Here you will find 10 point defects in crystals that contain nitrogen with their change in volume per atom, distance to the site's neighbours and maximum gap near the Fermi level, each value calculated using PBEsol as implemented in VASP.

| crystal | crystal structure | defect | change in volume (%) | mean distance to neighbours (Å) | max. gap near the Fermi level (eV) |
|---|---|---|---|---|---|
| YGaN2 | P-4m2 | Sc-doped, cell of 32 atoms | -1.5 | 2.084 | 0.58 |
| Ga2InN3 | P6_3mc | Al-doped, cell of 36 atoms | -0.4 | 1.933 | 0.62 |
| Mg3ZnSi4N8 | P1 | 12.5% O | 2.7 | 1.730 | 2.44 |
| Sc3In2N5 | R-3m | 11.1% Ti | -1.4 | 2.176 | 0.39 |
| InAlN2 | P3m1 | 12.5% O, +1% biaxial strain in the (0001) plane | 1.2 | 2.093 | 0.58 |
| As2PN5 | Cm | 12.5% Ge | 0.2 | 1.822 | 1.78 |
| Sc3InN4 | P2/c | 16.7% Ca | 3.1 | 2.345 | 1.17 |
| BN | wurtzite | O-doped, −0.75% biaxial strain in the (0001) plane, cell of 36 atoms | 0.3 | 1.649 | 4.77 |
| YSc2InN4 | P2/m | 12.5% O | -0.4 | 2.346 | 0.88 |
| GaN | wurtzite | 25% Si | -1.6 | 1.863 | 1.68 |

At 4.77 eV, O-doped BN tops the table in maximum gap near the Fermi level, while Sc3In2N5 with 11.1% Ti sits at the bottom with 0.39 eV. Looking down the table, you will see that a smaller maximum gap near the Fermi level mostly comes with a larger distance to the site's neighbours, although not in every case. Compare Sc3InN4 with 16.7% Ca with Sc-doped YGaN2. The distance to the site's neighbours is 2.345 Å for Sc3InN4 with 16.7% Ca and 2.084 Å for Sc-doped YGaN2, so Sc3InN4 with 16.7% Ca has the larger distance to the site's neighbours. Even so, its maximum gap near the Fermi level is larger: 1.17 eV against 0.58 eV. The 5 crystals that contain indium have a mean maximum gap near the Fermi level of 0.73 eV. The others average 2.25 eV.